The net spin moment per atom and formation energy of 6 crystals of the Cu3Au type that contain silver, calculated at the PBEsol level with GPAW, are listed in the table. Mean atomic masses were obtained from the formulae rather than from the calculations.

```
crystal  net moment per atom (μB)  mean atomic mass (u)  formation energy (eV/atom)
Fe3Ag                        1.90                 68.85                      0.3439
Co3Ag                        1.30                 71.17                      0.3528
TiAg3                        0.51                 92.87                      0.2006
VAg3                         0.86                 93.64                      0.3508
FeAg3                        0.75                 94.86                      0.3855
CoAg3                        0.36                 95.64                      0.3826
```

The largest net spin moment per atom is found for Fe3Ag (1.90 μB), the smallest for CoAg3 (0.36 μB). Crystals with a larger net spin moment per atom tend to show a lower mean atomic mass. One counterexample is found in VAg3, whose net spin moment per atom is larger than that of TiAg3 (0.86 μB against 0.51 μB) while its mean atomic mass is higher (93.64 u against 92.87 u).